### Crystals of space group I-4m2: density of states near the Fermi level and mean nearest-neighbour distance

Below you will find 10 crystals of space group I-4m2, each with its density of states near the Fermi level and mean nearest-neighbour distance. These numbers were calculated, not measured: the method is LDA, and the program is GPAW 26.7.0.

```
crystal    DOS within 0.2 eV of the Fermi level (states/eV per atom)  mean nearest-neighbour distance (Å)
GaGeBiS4                                                        0.18                                2.551
SiSn                                                            0.39                                2.738
GaSb                                                            0.38                                2.806
GaGeSbSe4                                                       0.31                                2.664
LaGa3Cu                                                         0.27                                2.628
Ge5C                                                            0.11                                2.249
LaGa3Ag                                                         0.26                                2.658
LaGa3Au                                                         0.26                                2.657
SiGe                                                            0.36                                2.549
Ge5Sn                                                           0.04                                2.481
```

Of all the crystals in the table, SiSn has the highest density of states near the Fermi level, 0.39 states/eV per atom, and Ge5Sn has the lowest, 0.04 states/eV per atom. Crystals with a higher density of states near the Fermi level mostly have a larger mean nearest-neighbour distance as well. SiGe and LaGa3Ag go against this. With 0.36 states/eV per atom, SiGe has the higher density of states near the Fermi level (for LaGa3Ag it is 0.26 states/eV per atom), but the mean nearest-neighbour distance of SiGe, 2.549 Å, is smaller than that of LaGa3Ag, 2.658 Å. Averaged over the 5 crystals that contain germanium, the density of states near the Fermi level is 0.20 states/eV per atom. Over all the others, it is 0.31 states/eV per atom.